We report calculated gap between filled and empty levels and maximum atomic spin moment for 11 point defects in crystals that contain gallium. Calculations used PBEsol in VASP 6.6.1.

| crystal | crystal structure | defect | gap between filled and empty levels (eV) | max. spin moment of an atom (μB) |
|---|---|---|---|---|
| GaPO4 | I-4 | P interstitial, cell of 31 atoms | 0.815 | 0.252 |
| MnGa2S4 | I-4 | Pb-doped, cell of 35 atoms | 0.435 | 4.163 |
| ScGaIn2O6 | R3 | In vacancy (site 1 of 2), cell of 39 atoms | 0.048 | 0.418 |
| AlGaO3 | R3c | Ge-doped, cell of 40 atoms | 0.000 | 0.293 |
| LuGaO3 | Cm | Ga vacancy (4-fold site), cell of 29 atoms | 0.000 | 0.467 |
| AlGa2N3 | P3m1 | Ga vacancy (site 2 of 4), cell of 47 atoms | 0.056 | 0.464 |
| Al3Ga2InN6 | Cm | Al vacancy (site 3 of 3), cell of 35 atoms | 0.061 | 0.459 |
| ScZnGaO4 | R3m | Cd-doped, cell of 28 atoms | 0.000 | 0.120 |
| AlGa2InO6 | Cm | Ga vacancy (site 1 of 2), cell of 29 atoms | 0.047 | 0.482 |
| GaAl3N4 | P3m1 | Fe-doped, cell of 32 atoms | 0.549 | 3.726 |
| Ga4Se3S | – | Cd-doped, sheet, cell of 32 atoms | 0.125 | 0.124 |

Maximum atomic spin moment varies independently of gap between filled and empty levels across the listed crystals, as far as the table shows.